Calculated values of Debye temperature and Young's modulus for crystals that contain tin

The table reports Debye temperature and Young's modulus for 18 crystals that contain tin. These values were not measured but calculated, with r2SCAN in VASP.

```
crystal              elastic Debye temperature (K)  Young's modulus (GPa)
BaCaSn2O6 (Fm-3m)                            555.2                 250.34
SnNF (half-Heusler)                          509.0                 222.11
Ti6AlSnC2 (Fm-3m)                            515.3                 192.71
Mg2SnO4 (spinel)                             577.2                 192.14
SnO2 (Fd-3m)                                 436.7                 147.48
Si6GeSn (Cm)                                 492.6                 145.18
Si3Ge4Sn (P-43m)                             403.5                 131.14
Si4GeSn3 (P-43m)                             362.2                 112.51
Ti2SnPbO6 (I4mm)                             362.9                 109.83
Si3Sn (Fmm2)                                 391.3                 102.10
SnPb2Se3 (P-3m1)                             218.6                  76.26
Sn2SeS3 (R-3m)                               279.1                  69.33
SnPb3Te4 (Cmmm)                              192.7                  67.35
CdSnAs2 (P-4m2)                              229.6                  64.51
CaSnPb2 (P4/mmm)                             163.8                  49.28
Sn2SbCl (P-6m2)                              164.7                  34.23
KSn2AsBr2 (P-6m2)                            175.1                  32.76
GeSnS4 (I-4)                                 206.6                  29.03
```

Values of the Young's modulus range from 29.03 GPa for GeSnS4 to 250.34 GPa for BaCaSn2O6. In most cases, the Debye temperature is higher where the Young's modulus is higher. The tendency does not hold for CaSnPb2 and GeSnS4. With a Young's modulus of 49.28 GPa, CaSnPb2 exceeds GeSnS4 (29.03 GPa), but its Debye temperature, 163.8 K, is lower than that of GeSnS4, 206.6 K. The tendency is also broken by SnNF and Mg2SnO4. The Young's modulus of SnNF (222.11 GPa) is higher than that of Mg2SnO4 (192.14 GPa), but the Debye temperature of SnNF (509.0 K) is lower than the 577.2 K reported for Mg2SnO4. A mean Young's modulus of 174.95 GPa is obtained for the 4 crystals that contain oxygen, and one of 94.89 GPa for the rest.